The mean nearest-neighbour distance and maximum zone-centre phonon frequency without LO shift of crystals of space group P-43m as calculated

Below are 15 crystals of space group P-43m with their mean nearest-neighbour distance and maximum zone-centre phonon frequency without LO shift. All values are calculated, with MACE-MPA-0 in MACE 0.3.16.

```
crystal	mean nearest-neighbour distance (Å)	max. phonon at Γ, no LO shift (cm⁻¹)
Zr3HfSe8	2.66	215
Na3LiCl4	2.55	273
In7Au4Sn	2.90	131
Ga3In5Pt4	2.72	173
In3BN4	1.83	654
Na3CuCl4	2.51	194
In7Cu4Sn	2.78	139
Hf4GeSn3	2.69	203
Y2Mg3Bi4	3.02	222
AlIn3N4	2.02	622
V4Fe7RhSi4	2.41	388
Cu4ICl3	2.41	194
Mg3Sb2P4	2.65	253
Cu3Sb2P4	2.50	329
Cu4SO	1.91	461
```

Crystals with a larger mean nearest-neighbour distance mostly have a lower maximum zone-centre phonon frequency without LO shift. I note Mg3Sb2P4 and Cu4ICl3 as one departure from the rule. The mean nearest-neighbour distance of Mg3Sb2P4 (2.65 Å) is larger than that of Cu4ICl3 (2.41 Å), and still its maximum zone-centre phonon frequency without LO shift, 253 cm⁻¹, is higher than 194 cm⁻¹. Of the crystals listed, Y2Mg3Bi4 has the largest mean nearest-neighbour distance (3.02 Å) and In3BN4 the smallest mean nearest-neighbour distance (1.83 Å).